Take 15 silicon interstitials. Their defect formation energy, maximum shift of a host atom and density of states near the Fermi level, as listed below, were obtained from PBE calculations in the unnamed code.

```
crystal      crystal structure                             defect  defect formation energy (eV)  max. shift of a host atom (Å)  DOS within 0.4 eV of the Fermi level (states/eV per atom)
Ni2Si             antifluorite  Si interstitial, cell of 25 atoms                         1.140                           0.05                                                      0.600
Ti2CoNiSi8                Cmmm  Si interstitial, cell of 25 atoms                         0.025                           0.08                                                      0.329
BaSc4Si3                P4/mmm  Si interstitial, cell of 33 atoms                        −1.250                           0.09                                                      0.640
HfSi                      Pnma  Si interstitial, cell of 33 atoms                         5.979                           0.32                                                      0.345
ScNbSi2                 Pmc2_1  Si interstitial, cell of 33 atoms                         3.716                           0.40                                                      0.385
Si13C3                      Pm  Si interstitial, cell of 33 atoms                         2.864                           0.40                                                      0.208
Zr2HfTiSi4                  Pm  Si interstitial, cell of 33 atoms                         3.795                           0.43                                                      0.374
BaSi2                CdI2 type  Si interstitial, cell of 55 atoms                         2.534                           0.70                                                      0.365
Pd2Pt2Si3Ge                 Pm  Si interstitial, cell of 33 atoms                         2.909                           1.68                                                      0.289
Ni5Pt3Si8                   Pm  Si interstitial, cell of 33 atoms                         2.287                           1.72                                                      0.302
Ni7IrSi6Ge2                 Pm  Si interstitial, cell of 33 atoms                         2.610                           1.83                                                      0.308
Co4NiSi10                 C2/m  Si interstitial, cell of 31 atoms                         2.516                           1.95                                                      0.223
CoPt3Si4                    Pm  Si interstitial, cell of 33 atoms                         3.111                           2.06                                                      0.286
SiGe2Sn                     Pm  Si interstitial, cell of 25 atoms                         2.450                           2.16                                                      0.166
Si2Ge3Sn3                 P3m1  Si interstitial, cell of 33 atoms                         2.295                           2.50                                                      0.208
```

In the table, the Si interstitial in Si2Ge3Sn3 has the largest maximum shift of a host atom. That value is 2.50 Å. At the other end sits the Si interstitial in Ni2Si, with 0.05 Å. The density of states near the Fermi level and the maximum shift of a host atom tend to go opposite ways. A higher density of states near the Fermi level usually comes with a smaller maximum shift of a host atom. There can be exceptions. The Si interstitial in Ni7IrSi6Ge2 and the Si interstitial in Si13C3 break the pattern. The density of states near the Fermi level of the Si interstitial in Ni7IrSi6Ge2 is higher: 0.308 states/eV per atom against 0.208 states/eV per atom. But its maximum shift of a host atom is larger: 1.83 Å against 0.40 Å. One more exception involves the Si interstitial in ScNbSi2 and the Si interstitial in Ti2CoNiSi8. On density of states near the Fermi level, the Si interstitial in ScNbSi2 is ahead with the higher value: 0.385 states/eV per atom against 0.329 states/eV per atom. On maximum shift of a host atom, though, the Si interstitial in ScNbSi2 comes out larger: 0.40 Å against 0.08 Å. Group the crystals. The 4 that contain germanium have a mean maximum shift of a host atom of 2.04 Å. The remaining ones have a mean of 0.75 Å. We treat the defects as neutral. Each energy assumes the atoms come from or go to the pure elements.